Using PBE+U in VASP 6.6.1, we computed the net spin moment per atom, formation energy and volume per atom of 9 crystals that contain oxygen. The table summarizes what came out. The mean atomic mass in the table is not a calculated result. It follows directly from the formula.

```
crystal	net moment per atom (μB)	formation energy (eV/atom)	mean atomic mass (u)	volume per atom (Å³)
Rb4K2Ni2O5 (P4_2/mnm)	0.000	-1.243	47	21.9
ZnCdFe4O8 (Pmmn)	0.000	-1.562	38	11.9
Li2Fe3BiO8 (R-3m)	0.000	-1.748	37	11.8
NaNi3O2F6 (P2_1/c)	0.583	-1.842	29	11.7
Na3V4HgO8 (C2/m)	0.062	-2.095	38	12.3
V2CoO6 (P-1)	0.111	-2.110	29	11.6
MgVMnO4 (Cmcm)	0.571	-2.448	28	12.1
MgCrB2O6 (R-3)	0.200	-2.651	19	9.1
Gd2CO5 (Cmcm)	0.000	-3.202	51	13.0
```

The largest volume per atom in the table belongs to Rb4K2Ni2O5, and the smallest volume per atom belongs to MgCrB2O6. The table shows a positive tendency between mean atomic mass and volume per atom. A higher mean atomic mass mostly comes with a larger volume per atom. Li2Fe3BiO8 and MgVMnO4 go against this tendency. The mean atomic mass of Li2Fe3BiO8 (37 u) is higher than that of MgVMnO4 (28 u), yet its volume per atom (11.8 Å³) is smaller than the volume per atom of MgVMnO4 (12.1 Å³).